### Crystals of space group I-42d: Young's modulus, Poisson's ratio and lattice parameter a

For each of 6 crystals of space group I-42d, the table gives the Young's modulus, Poisson's ratio and lattice parameter a as calculated with r2SCAN+D3(BJ) in VASP 6.6.1.

```
crystal,Young's modulus (GPa),Poisson's ratio,a (Å)
Si2GeC,259.42,0.192,4.96
Si2SnC,196.48,0.224,5.23
MgSiAs2,83.85,0.296,5.89
MgGeAs2,76.70,0.297,5.93
MgSnAs2,65.62,0.306,6.05
CdSnAs2,67.22,0.308,6.11
```

The Young's modulus of Si2GeC is the highest in the table, at 259.42 GPa, and that of MgSnAs2 the lowest, at 65.62 GPa. As a tendency, a higher Poisson's ratio goes with a lower Young's modulus. Compare CdSnAs2 with MgSnAs2: the Poisson's ratio is 0.308 against 0.306, so higher for CdSnAs2, while the Young's modulus of CdSnAs2 is higher, 67.22 GPa against 65.62 GPa.